We report here the mean nearest-neighbour distance, density of states near the Fermi level and minimum optical phonon frequency of 18 crystals that contain copper. Each value comes from a PBEsol calculation run in the unnamed code.

```
crystal,structure,mean nearest-neighbour distance (Å),DOS within 0.2 eV of the Fermi level (states/eV per atom),min. optical phonon at Γ (cm⁻¹)
SrCuGe3,I4mm,2.61,0.233,95.3
MgZn2Cu,P4/mmm,2.60,0.246,129.3
AlCu2Ag,F-43m,2.60,0.265,136.8
ZnCu2PbSe4,I-42m,2.43,0.300,53.2
Cu3AuSn4,C2/m,2.59,0.316,50.8
In2Cu2SnSb,P-4m2,2.75,0.337,60.5
CuAuSn2,P-6m2,2.64,0.339,49.1
NiCu7,Fm-3m,2.51,0.339,124.4
InCu4Ag,F-43m,2.59,0.378,83.6
Cu2Sn3,P-3m1,2.68,0.397,63.2
AlNiCu2,F-43m,2.47,0.398,174.5
Ba2CoCu2Se2O2,I4/mmm,2.35,0.442,61.1
Mg3Cu3As4,P-43m,2.49,0.475,37.2
VCu3,Pmmn,2.49,0.544,103.3
NiCu2Pt,C2/m,2.52,0.632,113.8
NbCo2Cu,P4/mmm,2.51,0.657,145.3
CuS,NiAs type,2.43,0.700,89.5
ScHfCu2,P4/mmm,2.76,1.110,107.7
```

The highest minimum optical phonon frequency in the table belongs to AlNiCu2, at 174.5 cm⁻¹, and the lowest to Mg3Cu3As4, at 37.2 cm⁻¹. For these crystals, knowing the density of states near the Fermi level says little about the minimum optical phonon frequency. Among the entries, 3 contain nickel. Their mean minimum optical phonon frequency is 137.6 cm⁻¹, compared with 84.4 cm⁻¹ for the rest. A similar density of states near the Fermi level does not imply a similar minimum optical phonon frequency here. For Cu2Sn3 the density of states near the Fermi level is 0.397 states/eV per atom and the minimum optical phonon frequency 63.2 cm⁻¹, for AlNiCu2 the density of states near the Fermi level is 0.398 states/eV per atom and the minimum optical phonon frequency 174.5 cm⁻¹.